Calculated band gap, electron affinity, ionisation energy and mean nearest-neighbour distance of films that contain potassium

The table lists the band gap, electron affinity, ionisation energy and mean nearest-neighbour distance of 6 films that contain potassium, calculated with r2SCAN+D3(BJ)-ATM in the unnamed plane-wave code.

```json
[
  {"crystal": "K2O(110)", "crystal structure": "antifluorite", "film": "6.7 Å", "band gap (eV)": 1.3, "electron affinity (eV)": 1.2, "ionisation energy (eV)": 2.57, "mean nearest-neighbour distance (Å)": 2.67},
  {"crystal": "KF(110)", "crystal structure": "rock salt", "film": "20.6 Å", "band gap (eV)": 5.5, "electron affinity (eV)": 0.4, "ionisation energy (eV)": 5.93, "mean nearest-neighbour distance (Å)": 2.61},
  {"crystal": "KBrO3(11-20)", "crystal structure": "R3m", "film": "17.8 Å", "band gap (eV)": 4.3, "electron affinity (eV)": 2.4, "ionisation energy (eV)": 6.66, "mean nearest-neighbour distance (Å)": 1.89},
  {"crystal": "K2NaAlF6(110)", "crystal structure": "Fm-3m", "film": "8.6 Å", "band gap (eV)": 6.3, "electron affinity (eV)": 1.6, "ionisation energy (eV)": 7.91, "mean nearest-neighbour distance (Å)": 2.02},
  {"crystal": "KSrCO3F(11-20)", "crystal structure": "P-6m2", "film": "10.5 Å", "band gap (eV)": 4.3, "electron affinity (eV)": 1.4, "ionisation energy (eV)": 5.73, "mean nearest-neighbour distance (Å)": 1.82},
  {"crystal": "KCaCO3F(11-20)", "crystal structure": "P-6m2", "film": "12.9 Å", "band gap (eV)": 4.7, "electron affinity (eV)": 1.3, "ionisation energy (eV)": 6.03, "mean nearest-neighbour distance (Å)": 1.76}
]
```

As a tendency, the electron affinity is larger where the ionisation energy is higher. KF(110) and K2O(110) go against it. Although the ionisation energy of KF(110) (5.93 eV) is higher than that of K2O(110) (2.57 eV), its electron affinity (0.4 eV) is smaller than the 1.2 eV of K2O(110). Of these, KBrO3(11-20) has the largest electron affinity (2.4 eV) and KF(110) the smallest electron affinity (0.4 eV). A near-equal ionisation energy (5.93 eV against 6.03 eV) does not give KF(110) and KCaCO3F(11-20) a similar electron affinity. It is 0.4 eV for KF(110) and 1.3 eV for KCaCO3F(11-20).